Listed here are formation energy and maximum atomic spin moment for 8 crystals that contain lithium. The values were obtained from calculations with PBE in VASP. No calculation is involved in the mean atomic mass, which is fixed by the formula.

<table>
<tr><th>crystal</th><th>structure</th><th>mean atomic mass (u)</th><th>formation energy (eV/atom)</th><th>max. spin moment of an atom (μB)</th></tr>
<tr><td>Na3LiFe4S8</td><td>P1</td><td>35</td><td>-0.702</td><td>3.10</td></tr>
<tr><td>Li8CoO6</td><td>P6_3cm</td><td>14</td><td>-1.719</td><td>2.98</td></tr>
<tr><td>CaLi2Mn3O8</td><td>R-3m</td><td>25</td><td>-2.055</td><td>2.80</td></tr>
<tr><td>LiMg6CrO8</td><td>P4/mmm</td><td>21</td><td>-2.520</td><td>2.76</td></tr>
<tr><td>LiCo6Pb4</td><td>R-3m</td><td>108</td><td>0.345</td><td>1.35</td></tr>
<tr><td>Li6Tl3Ni2</td><td>R-3m</td><td>70</td><td>-0.116</td><td>0.00</td></tr>
<tr><td>Li3Ni11As7</td><td>Pm</td><td>57</td><td>-0.402</td><td>0.00</td></tr>
<tr><td>LiAl6Ni6</td><td>P6/mmm</td><td>40</td><td>-0.518</td><td>0.00</td></tr>
</table>

Where the mean atomic mass is higher, the maximum atomic spin moment is usually smaller. An exception is seen for Na3LiFe4S8 and LiMg6CrO8: Na3LiFe4S8 has the higher mean atomic mass of the two (35 u against 21 u), yet its maximum atomic spin moment is larger (3.10 μB against 2.76 μB).

Another exception is found for LiCo6Pb4 and Li3Ni11As7. Although LiCo6Pb4 has the higher mean atomic mass (108 u against 57 u), its maximum atomic spin moment of 1.35 μB is larger than that of Li3Ni11As7 (0.00 μB). Averaged over the 3 crystals that contain nickel, the maximum atomic spin moment is 0.00 μB. The remaining crystals average 2.60 μB.